I calculated the lattice parameter c, mean nearest-neighbour distance and band gap of 6 crystals of space group R-3c that contain bromine with PBEsol, using the unnamed code, and the values are collected below.

| crystal | c (Å) | mean nearest-neighbour distance (Å) | band gap (eV) |
|---|---|---|---|
| Cs6BrCl3O | 17.05 | 3.058 | 2.245 |
| Cs6Br3ClO | 16.69 | 3.104 | 2.071 |
| Cs6Br4O | 17.20 | 3.119 | 2.063 |
| Ag2Br3 | 18.57 | 2.731 | 0.000 |
| Na2Br3 | 15.31 | 2.929 | 0.000 |
| K2Br3 | 16.00 | 3.200 | 0.000 |

The mean band gap is 2.126 eV for the 3 crystals that contain oxygen and 0.000 eV for the remaining ones. I find no clear link between the band gap and the lattice parameter c in this set. I expect the PBEsol band gaps to be somewhat small, since they are usually below measured ones.